# Band gap and electron affinity for a set of films that contain cadmium

We report the band gap and electron affinity of 8 films that contain cadmium. The values were obtained from PBEsol calculations in GPAW.

```
crystal          crystal structure                     film  band gap (eV)  electron affinity (eV)
Cd3SeS2(100)                  Imm2                    8.4 Å          1.550                    4.34
Li2CdSiO4(100)                C2/m                    9.6 Å          2.223                    0.65
CdHg2Te3(010)                    –  14 Å, Te at the surface          0.614                    4.43
Cd3TeSe2(11-20)               P3m1                    8.8 Å          1.304                    4.24
ZnCd2Te2Se(010)               Imm2                    4.4 Å          1.531                    3.71
Cd4Se3S(010)                    Cm                    4.3 Å          2.198                    3.75
CdSnP2(11-20)                  R3m                    8.3 Å          0.558                    4.58
Cd2PI(11-20)                   R3m                    8.7 Å          1.396                    3.95
```

The band gap mostly decreases as the electron affinity increases, so a larger electron affinity usually means a smaller band gap. A departure from this pattern appears for Cd3SeS2(100) and Cd2PI(11-20). The electron affinity is larger for Cd3SeS2(100) (4.34 eV) than for Cd2PI(11-20) (3.95 eV), yet the band gap is larger for Cd3SeS2(100) (1.550 eV) than for Cd2PI(11-20) (1.396 eV). Despite a similar electron affinity, 3.71 eV for ZnCd2Te2Se(010) and 3.75 eV for Cd4Se3S(010), the two crystals differ clearly in band gap: 1.531 eV against 2.198 eV. The electron affinity is largest for CdSnP2(11-20) and smallest for Li2CdSiO4(100).